**Calculated Young's modulus, density and volume per atom for crystals that contain potassium**

The Young's modulus, density and volume per atom tabulated here were calculated for 12 crystals that contain potassium. The calculations used PET-OMat-S and were run in UPET. The mean atomic mass listed here requires no calculation beyond averaging the atomic masses in the formula.

| crystal | Young's modulus (GPa) | density (g/cm³) | volume per atom (Å³) | mean atomic mass (u) |
|---|---|---|---|---|
| K3GaP2 (C2/c) | 9.56 | 1.8 | 37.81 | 41.49 |
| RbKSr6 (P-6m2) | 10.95 | 2.3 | 59.59 | 81.29 |
| K2PbBi3 (R-3m) | 19.67 | 6.8 | 36.91 | 152.06 |
| K2CdCl4 (I4/mmm) | 20.34 | 2.5 | 31.41 | 47.49 |
| KTiAsCl2 (P-6m2) | 24.92 | 2.7 | 28.29 | 46.56 |
| KNaGe7 (P3m1) | 33.20 | 4.7 | 22.56 | 63.39 |
| K2CoAgF6 (Fm-3m) | 38.95 | 3.9 | 15.38 | 35.90 |
| KNaSi7 (P3m1) | 45.24 | 2.4 | 19.99 | 28.74 |
| KGdIr2S6 (P4/mmm) | 80.26 | 6.3 | 20.37 | 77.31 |
| K3VBi2O9 (P4/mmm) | 155.46 | 5.6 | 14.52 | 48.68 |
| KGdCr2O6 (P4/mmm) | 162.21 | 5.8 | 11.40 | 39.63 |
| K2TaSbO6 (P4/mmm) | 280.18 | 6.1 | 13.04 | 47.69 |

On balance, a higher Young's modulus goes with a smaller volume per atom in this set. One departure from the trend involves KGdIr2S6 and K2CoAgF6. The Young's modulus is 80.26 GPa for KGdIr2S6 and 38.95 GPa for K2CoAgF6, whereas the volume per atom is 20.37 Å³ and 15.38 Å³ respectively, so the volume per atom of KGdIr2S6 is larger despite its higher Young's modulus.